For 19 films that contain germanium, the table gives the mean nearest-neighbour distance, surface energy and minimum direct gap as obtained from r2SCAN calculations carried out with the unnamed code.

| crystal | crystal structure | film | mean nearest-neighbour distance (Å) | surface energy (J/m²) | minimum direct gap (eV) |
|---|---|---|---|---|---|
| SrGeF6(110) | Fm-3m | 11.9 Å | 1.866 | 0.57 | 5.8 |
| MgGeO3(0001) | R-3 | 9.3 Å | 1.889 | 1.14 | 4.7 |
| ThGeO4(001) | I4_1/a | 8.6 Å | 1.862 | 1.08 | 4.5 |
| GeO2(101) | rutile | 7.3 Å | 1.777 | 1.77 | 2.9 |
| BaLi2GeS4(100) | I-42m | 16.7 Å | 2.400 | 0.50 | 2.5 |
| Al2Ga2GeO8(001) | C2/m | 22.9 Å | 1.825 | 1.61 | 2.2 |
| GeN2(001) | Pa-3 | 9.4 Å | 1.624 | 1.89 | 2.1 |
| SiGeO4(100) | P2_1 | 13.0 Å | 1.625 | 1.53 | 2.0 |
| Ti2GeSnO8(010) | Immm | 9.8 Å | 1.896 | 1.25 | 1.5 |
| CdGeN2(010) | Pna2_1 | 13.7 Å | 1.929 | 1.62 | 1.4 |
| GeSn5C4(11-20) | R3m | 3.7 Å | 2.114 | 0.94 | 0.9 |
| Mg4SiGe(101) | P4/mmm | 10.9 Å | 2.713 | 0.66 | 0.8 |
| Sc2GeTe3Se(010) | Imm2 | 8.7 Å | 2.696 | 0.32 | 0.8 |
| In2GeTe(110) | I-42d | 6.8 Å | 2.706 | 0.48 | 0.8 |
| Zn2GeSnAs4(100) | I-4 | 14.4 Å | 2.453 | 0.90 | 0.8 |
| CaSiGe(11-20) | R3m | 3.9 Å | 2.540 | 0.86 | 0.6 |
| ZrGeTe4(110) | Cmc2_1 | 7.7 Å | 2.715 | 0.57 | 0.6 |
| Cu2GeSe2S(100) | Cmc2_1 | 17.3 Å | 2.286 | 0.21 | 0.5 |
| TiNiGe(110) | half-Heusler | 7.9 Å | 2.363 | 2.40 | 0.2 |

If the crystals are compared in pairs, the one with the larger mean nearest-neighbour distance mostly has the smaller minimum direct gap. Mg4SiGe(101) and TiNiGe(110) go against this trend. Mg4SiGe(101) has the larger mean nearest-neighbour distance of the two (2.713 Å against 2.363 Å), yet its minimum direct gap, 0.8 eV, is larger than that of TiNiGe(110), 0.2 eV.

Another case of this kind is SrGeF6(110) compared with GeN2(001). Although the mean nearest-neighbour distance of SrGeF6(110) (1.866 Å) is larger than that of GeN2(001) (1.624 Å), the minimum direct gap of SrGeF6(110) (5.8 eV) is larger than that of GeN2(001) (2.1 eV). The mean nearest-neighbour distance ranges from 1.624 Å for GeN2(001) to 2.715 Å for ZrGeTe4(110).